## Point defects in crystals that contain zinc: calculated maximum gap near the Fermi level and maximum atomic spin moment

The table gives the maximum gap near the Fermi level and maximum atomic spin moment calculated for 10 point defects in crystals that contain zinc. The calculations were performed with SIESTA 5.4.2 at the PW91 level. The atomic positions and cell parameters had been optimized with PBE before these calculations were performed.

| crystal | crystal structure | defect | max. gap near the Fermi level (eV) | max. spin moment of an atom (μB) |
|---|---|---|---|---|
| MgZnW2O8 | P2 | Nb-doped, cell of 24 atoms | 3.0 | 0.150 |
| Mg2ZnO3 | Immm | Zn vacancy, cell of 29 atoms | 3.2 | 0.205 |
| ZnO | wurtzite | Zn vacancy, cell of 35 atoms | 1.1 | 0.285 |
| Sc2ZnGeO6 | R3 | 4.17% F | 2.0 | 0.340 |
| MgZnCd2S2O2 | Amm2 | Cd vacancy, cell of 31 atoms | 1.4 | 0.355 |
| MgZn3O4 | P3m1 | Au-doped, cell of 32 atoms | 0.5 | 0.371 |
| Mg2Zn3O5 | R3m | Zn vacancy (site 2 of 3), cell of 29 atoms | 1.5 | 0.418 |
| ZnF2 | rutile | 25% Ag, +1.6% biaxial strain in the (001) plane | 2.3 | 0.548 |
| ZnSnO3 | R-3 | 25% Cu | 0.4 | 0.599 |
| MgZn2O3 | P3m1 | 16.7% N | 0.3 | 0.862 |

The largest maximum atomic spin moment in the table is found for MgZn2O3 with 16.7% N (0.862 μB), and the smallest for Nb-doped MgZnW2O8 (0.150 μB). In most cases, the maximum atomic spin moment is smaller where the maximum gap near the Fermi level is larger. An exception is found for ZnF2 with 25% Ag and the Zn vacancy in ZnO. The maximum gap near the Fermi level of ZnF2 with 25% Ag is larger (2.3 eV against 1.1 eV), yet its maximum atomic spin moment is larger (0.548 μB against 0.285 μB).